## Crystals that contain carbon: density and volume per atom

For 8 crystals that contain carbon, density and volume per atom were calculated with GFN1-xTB, using tblite. The results are tabulated below. The mean atomic mass column comes from the chemical formula, not from the calculations.

```
crystal	density (g/cm³)	volume per atom (Å³)	mean atomic mass (u)
SiGe4SnC6 (Cm)	5.732	12.30	42.45
Si4SnC5 (R3m)	4.145	11.66	29.11
V2CN (P4/mmm)	6.237	8.51	31.98
Si10SnC (Cm)	2.798	20.35	34.30
Si8GeSn2C (Cm)	3.429	22.06	45.56
Si5Ge2SnC4 (Pmm2)	4.247	14.74	37.70
Ti2VCN2 (Imm2)	5.923	8.72	31.12
Ti3CN2 (C2/c)	5.393	9.42	30.60
```

Crystals with a higher density mostly have a smaller volume per atom. SiGe4SnC6 and Si4SnC5 go against this tendency. SiGe4SnC6 has the higher density (5.732 g/cm³ against 4.145 g/cm³), yet its volume per atom is larger: 12.30 Å³ against 11.66 Å³. The mean atomic mass of SiGe4SnC6 is 42.45 u, compared with 29.11 u for Si4SnC5. This is why SiGe4SnC6 ends up denser although each of its atoms takes more room. Density is mean atomic mass over volume per atom. For the 5 crystals that contain silicon, the mean density comes to 4.070 g/cm³. The other crystals give 5.851 g/cm³. At the top of the density range is V2CN with 6.237 g/cm³. At the bottom is Si10SnC with 2.798 g/cm³.